Crystals that contain germanium: transverse speed of sound, minimum optical phonon frequency and maximum zone-centre phonon frequency without LO shift

In this exercise we work with 16 crystals that contain germanium, whose transverse speed of sound, minimum optical phonon frequency and maximum zone-centre phonon frequency without LO shift were computed at the PBEsol level in VASP. Only the mean atomic mass was obtained without calculation, simply from the formula.

| crystal | structure | mean atomic mass (u) | transverse speed of sound (km/s) | min. optical phonon at Γ (cm⁻¹) | max. phonon at Γ, no LO shift (cm⁻¹) |
|---|---|---|---|---|---|
| Cs2Ge2Br3Cl3 | Cm | 75.71 | 1.581 | 27.6 | 245.6 |
| Ba3GeS4 | Pm-3m | 76.61 | 2.453 | -213.1 | 212.6 |
| Si5GeSn2 | Cmm2 | 56.31 | 3.362 | 61.3 | 449.4 |
| CaScGeH | P-6m2 | 39.67 | 2.748 | 93.2 | 1086.1 |
| Si3Ge3N8 | R3 | 29.59 | 5.069 | 171.5 | 902.0 |
| SiGe2PbO8 | Cmmm | 42.38 | 3.925 | 97.1 | 804.4 |
| Si2Ge | P3m1 | 42.93 | 4.157 | 72.7 | 485.2 |
| TiVGe2 | Pmm2 | 61.02 | 3.081 | 87.7 | 346.9 |
| HfGeO4 | Amm2 | 52.52 | 1.869 | 11.3 | 991.9 |
| ZrSi2GeO8 | P-1 | 29.00 | 5.184 | -97.6 | 843.0 |
| Ge5Sn | I-4m2 | 80.31 | 2.677 | 56.6 | 264.2 |
| MgGeO3 | C2/m | 28.99 | 4.008 | 136.1 | 815.5 |
| Si3Ge2SnN8 | Pm | 32.88 | 4.111 | 83.5 | 989.1 |
| GeO2 | P3_221 | 34.88 | 2.430 | 118.3 | 902.2 |
| CaGeBH | P3m1 | 31.13 | 4.142 | 197.7 | 1944.3 |
| SrCuPdGe2 | I-4m2 | 80.57 | 2.252 | 40.9 | 214.6 |

At the top of the range stands ZrSi2GeO8, with a transverse speed of sound of 5.184 km/s. At the bottom stands Cs2Ge2Br3Cl3, with 1.581 km/s. Next, set transverse speed of sound against mean atomic mass. On the whole, the crystals with a higher transverse speed of sound are those with a lower mean atomic mass. Against the tendency, Si5GeSn2 combines a higher transverse speed of sound than GeO2 (3.362 km/s against 2.430 km/s) with a mean atomic mass that is higher (56.31 u against 34.88 u). Splitting the table helps. For the 6 crystals that contain silicon, the mean transverse speed of sound is 4.301 km/s, and for the remaining ones it is 2.724 km/s. Before reading the table further, recall the convention: a phonon frequency listed as negative is imaginary. Such a frequency tells us that this form of the structure is not stable.